Comparing crystals that contain lead by elastic constant C44, Debye temperature and Poisson's ratio

For 20 crystals that contain lead, the table gives the elastic constant C44, Debye temperature and Poisson's ratio as calculated with SevenNet-0. The calculations were run in SevenNet.

```
crystal,C44 (GPa),elastic Debye temperature (K),Poisson's ratio
KPb2 (cubic Laves),9.8,113,0.321
Ge5SnPb4 (I-4m2),9.5,123,0.400
Cd3PbSe4 (R3m),5.7,133,0.394
LaPbO (P4/nmm),8.1,158,0.365
PbSe (rock salt),10.1,164,0.304
Pb2TeSe (R-3m),32.4,168,0.287
Zr3Cu4Pb2 (P-62m),40.0,177,0.408
Pb2SeS (R-3m),33.5,181,0.300
Pb7Se3S4 (R-3m),33.5,182,0.300
CsKPbH6O6 (R3),11.3,192,0.360
CdPbSe2 (P4/mmm),17.3,200,0.299
TaPb2BiO6 (R-3),46.3,265,0.348
Nb6GaPb (Pm-3),40.6,287,0.372
SnPbSO2 (P4/mmm),26.9,334,0.270
NaPbO2 (P4/mmm),47.1,341,0.247
SrPbO3 (cubic perovskite),45.3,378,0.258
Ba2SnPbO6 (P4/mmm),63.1,404,0.245
SrHf2PbO6 (Fm-3m),73.3,437,0.274
Ba2TiPbO6 (P4/mmm),73.5,441,0.236
Si7PbC8 (P3m1),89.1,696,0.258
```

At 0.408, the Poisson's ratio of Zr3Cu4Pb2 is the highest in this set, while Ba2TiPbO6 has the lowest Poisson's ratio, 0.236. As a general tendency, the Poisson's ratio and the Debye temperature move in opposite directions: crystals whose Poisson's ratio is higher usually have a lower Debye temperature. One exception is Nb6GaPb compared with Pb2TeSe: its Poisson's ratio is higher, 0.372 against 0.287, but its Debye temperature of 287 K is higher than the 168 K of Pb2TeSe.